Crystals that contain potassium and their effective hole mass and minimum direct gap

The effective hole mass and minimum direct gap of 9 crystals that contain potassium follow. They were calculated with SIESTA, using LDA. A relaxation with PBEsol preceded these calculations.

| crystal | hole mass (mₑ) | minimum direct gap (eV) |
|---|---|---|
| KLiTaNbSe6 (R3) | 0.702 | 0.55 |
| KLiSe2 (P6_3/mmc) | 0.815 | 0.80 |
| K2TeI3Cl3 (R3m) | 0.918 | 1.84 |
| KLiS2 (P6_3/mmc) | 0.955 | 1.72 |
| KLiTaNbS6 (R3) | 1.042 | 0.63 |
| KLiTa2O6 (C2) | 1.553 | 4.24 |
| K3Na2Cl5 (Immm) | 1.764 | 4.78 |
| K3Ca2Cl7 (I4/mmm) | 2.012 | 4.72 |
| K3ZnCl5 (I4/mcm) | 2.442 | 4.24 |

Of all entries, K3Na2Cl5 has the largest minimum direct gap: 4.78 eV. At the other end is KLiTaNbSe6, with 0.55 eV. As a rule, the effective hole mass is larger where the minimum direct gap is larger. The rule is not strict. An exception: K2TeI3Cl3 has a larger minimum direct gap than KLiTaNbS6 (1.84 eV against 0.63 eV). Its effective hole mass is smaller all the same (0.918 mₑ against 1.042 mₑ). Likewise, the minimum direct gap of K3Na2Cl5, 4.78 eV, is larger than that of K3ZnCl5, 4.24 eV. The effective hole mass of K3Na2Cl5 is smaller, however: 1.764 mₑ compared with 2.442 mₑ. For the 4 crystals that contain chlorine, the minimum direct gap averages 3.90 eV. The remaining crystals average 1.59 eV.